**Calculated formation energy and Poisson's ratio of crystals that contain niobium**

The table that follows gathers 10 crystals that contain niobium together with their formation energy and Poisson's ratio. The values are not measured but calculated, with PET-MAD-S 1.6 as implemented in UPET. The mean atomic mass in the table is not a result of the calculations. It follows directly from the chemical formula. Calculations of this kind do not show whether all of these crystals can be made, and some of them exist only on paper.

```
crystal    structure  formation energy (eV/atom)  mean atomic mass (u)  Poisson's ratio
NbS           I4_1md                     −1.1012                  62.5             0.33
TaNb3N4         Pmm2                     −1.3357                  64.5             0.20
HfTa2NbN4       Cmmm                     −1.2627                  86.2             0.35
TaNb5P6         Imm2                     −1.0942                  69.3             0.26
NbMo            Imma                     −0.0843                  94.4             0.33
Ti2NbVSi8       C222                     −0.5097                  38.7             0.16
NbMoS4        Pmn2_1                     −0.8794                  52.8             0.19
NaNbSeS        P-6m2                     −1.3211                  56.7             0.24
NbMo            Cmme                     −0.0354                  94.4             0.32
Zr2Nb2CN3       R-3m                     −1.3770                  52.8             0.27
```

The highest Poisson's ratio in the table belongs to HfTa2NbN4 and the lowest to Ti2NbVSi8. On the whole, crystals with a higher Poisson's ratio also have a higher mean atomic mass, although the rule is not without exceptions. A counterexample: Zr2Nb2CN3 (Poisson's ratio 0.27, mean atomic mass 52.8 u) and TaNb3N4 (Poisson's ratio 0.20, mean atomic mass 64.5 u). The Poisson's ratio of Zr2Nb2CN3 is higher, yet its mean atomic mass is lower.